**Net spin moments per atom, calculated for crystals of four elements**

The table lists the net spin moments per atom of 18 crystals of four elements, calculated with PBE in GPAW. The geometries used were relaxed with PBEsol in advance. The mean atomic mass is not a calculated result but follows from the formula.

| crystal | structure | net moment per atom (μB) | mean atomic mass (u) |
|---|---|---|---|
| MnAgPtPb | F-43m | 1.060 | 141.3 |
| Sr2Mn2ZnBi3 | I4mm | 0.861 | 122.2 |
| MnFeCo3Pt3 | P4mm | 1.400 | 109.1 |
| CoNiPtRu | Pmm2 | 0.317 | 103.4 |
| TiTa8AlC6 | P-6m2 | 0.025 | 99.7 |
| Cd6PtRuC2 | P4/mmm | 0.100 | 99.5 |
| MnFe2Ni6Pt3 | Pmm2 | 1.186 | 92.0 |
| MnFe3Ni2Pt2 | Amm2 | 1.688 | 91.3 |
| MnFeCoPd | Pmmm | 2.143 | 69.0 |
| Co2NiSn2S2 | C2/m | 0.104 | 68.3 |
| Co3IrSi3Ge | Pm | 0.055 | 65.7 |
| Ba2TaRuO6 | Fm-3m | 0.099 | 65.3 |
| Sr2CdOsO6 | Fm-3m | 0.200 | 57.4 |
| CaHfMn4Si4 | C2/m | 0.676 | 55.1 |
| MgMnCd2S4 | Pm | 0.625 | 54.0 |
| MnAlFeCo | F-43m | 0.756 | 49.2 |
| MnFeCo2P2 | Pmn2_1 | 0.808 | 48.4 |
| Li2CoNiO4 | Imma | 0.127 | 24.4 |

Sorting by mean atomic mass does not bring the net spin moment per atom into any clear order. MnFeCoPd and Co2NiSn2S2 have nearly the same mean atomic mass (69.0 u and 68.3 u) but clearly different net spin moment per atom: 2.143 μB against 0.104 μB. Splitting the table, the 10 crystals that contain manganese give a mean net spin moment per atom of 1.120 μB, and the rest give 0.128 μB.